## Crystals that contain phosphorus compared by effective electron mass, effective hole mass and minimum direct gap

Below are 16 crystals that contain phosphorus with their effective electron mass, effective hole mass and minimum direct gap, all computed at the PBEsol level using CP2K 2026.2. Before these calculations, the crystal structures were relaxed with r2SCAN.

\begin{tabular}{lrrr}
\hline
crystal & electron mass (mₑ) & hole mass (mₑ) & minimum direct gap (eV) \\
\hline
Ag3SnP7 (P2\_1/m) & 0.326 & 0.54 & 0.598 \\
Ga5AsP3N (Imm2) & 0.064 & 0.13 & 0.402 \\
AlGaIn3P5 (R3m) & 0.090 & 0.17 & 0.707 \\
Ba3GaPO7 (P6\_3mc) & 0.478 & 1.54 & 3.253 \\
AlGa2In3P6 (Pm) & 0.090 & 0.20 & 1.022 \\
B2PN (P-4m2) & 0.315 & 0.31 & 1.175 \\
SiP12O20 (I23) & 0.948 & 2.16 & 3.443 \\
Al5As3P2 (R3m) & 0.316 & 0.31 & 2.067 \\
Ba3AlPO7 (P6\_3mc) & 0.498 & 1.29 & 3.327 \\
InPO4 (I4\_1/amd) & 0.345 & 3.00 & 2.967 \\
Al2In3P5 (R3m) & 0.099 & 0.22 & 1.087 \\
Al5B2P7 (R3m) & 0.342 & 0.34 & 1.219 \\
AlGa2In2P5 (Cm) & 0.098 & 0.20 & 1.222 \\
Ba3BPO7 (P6\_3mc) & 0.582 & 1.78 & 3.409 \\
Al3In2P5 (R3m) & 0.348 & 0.29 & 1.458 \\
AlGa4InP6 (P3m1) & 0.171 & 0.30 & 0.923 \\
\hline
\end{tabular}

On the whole, entries whose effective hole mass is larger also show a larger effective electron mass. Compare Ag3SnP7 and Al3In2P5: Ag3SnP7 has the larger effective hole mass, 0.54 mₑ against 0.29 mₑ, yet its effective electron mass of 0.326 mₑ is smaller than the 0.348 mₑ found for Al3In2P5. The series Ba3BPO7 1.78 mₑ, Ba3AlPO7 1.29 mₑ, Ba3GaPO7 1.54 mₑ shows no steady trend in effective hole mass down the group.